Calculated with PBE+D3(BJ) in VASP, the band gap and mean nearest-neighbour distance of 10 single layers are collected in the table below.

| crystal | band gap (eV) | mean nearest-neighbour distance (Å) |
|---|---|---|
| TaVSnS6 | 0.0 | 2.44 |
| AgSO3F | 2.3 | 1.61 |
| LaZrBr2 | 0.0 | 2.92 |
| ZrTiBr2 | 0.0 | 2.69 |
| WMo2Se6 | 1.6 | 2.53 |
| Pd3P2S8 | 1.8 | 2.11 |
| NbW3Te6Se2 | 0.0 | 2.68 |
| Hf4TiS10 | 0.6 | 2.50 |
| W4TeS7 | 1.7 | 2.44 |
| ZrPtTe2Se2 | 0.2 | 2.62 |

- At the top of the mean nearest-neighbour distance range sits LaZrBr2 with 2.92 Å. At the bottom is AgSO3F with 1.61 Å.
- Mean nearest-neighbour distance and band gap tend to move in opposite directions here, with some exceptions.
- Compare WMo2Se6 with TaVSnS6. The mean nearest-neighbour distance of WMo2Se6 is larger (2.53 Å against 2.44 Å), yet its band gap (1.6 eV) is larger than that of TaVSnS6 (0.0 eV).
- For WMo2Se6 and Hf4TiS10, mean nearest-neighbour distance is almost identical at 2.53 Å and 2.50 Å, whereas band gap differs clearly, at 1.6 eV and 0.6 eV.